This memo covers 11 crystals of space group P3m1. Their estimated Vickers hardness, transverse speed of sound and maximum zone-centre phonon frequency without LO shift come from SevenNet-l3i5 calculations run in SevenNet and are given in the table that follows.

```
crystal      estimated Vickers hardness (GPa)  transverse speed of sound (km/s)  max. phonon at Γ, no LO shift (cm⁻¹)
AlGa3In2Sb6                              2.31                             1.725                                253.11
In2SbAs                                  2.38                             1.715                                196.97
AlGa4InSb6                               2.46                             1.784                                259.05
Si7Sn5                                   3.98                             2.521                                410.76
Si5Ge6Sn                                 4.50                             2.683                                415.43
AlGa3In2P6                               5.39                             2.989                                394.14
Si7Ge5                                   6.19                             3.389                                440.77
Si11Sn                                   6.25                             3.881                                423.63
Al2GaB3N6                               10.06                             4.119                               1126.82
Si4SnC5                                 16.63                             5.141                                880.46
Si7GeC8                                 18.88                             5.944                                906.83
```

Of the crystals listed, Al2GaB3N6 has the highest maximum zone-centre phonon frequency without LO shift (1126.82 cm⁻¹) and In2SbAs has the lowest maximum zone-centre phonon frequency without LO shift (196.97 cm⁻¹). Sorting by transverse speed of sound and by maximum zone-centre phonon frequency without LO shift gives broadly similar orders, since crystals with a higher transverse speed of sound tend to have a higher maximum zone-centre phonon frequency without LO shift. When AlGa3In2P6 and Si7Sn5 are compared, the tendency is reversed: AlGa3In2P6 has the higher transverse speed of sound, 2.989 km/s against 2.521 km/s, yet its maximum zone-centre phonon frequency without LO shift is lower, 394.14 cm⁻¹ against 410.76 cm⁻¹. For the 3 crystals that contain antimony, the mean maximum zone-centre phonon frequency without LO shift comes to 236.38 cm⁻¹. For all others it comes to 624.86 cm⁻¹.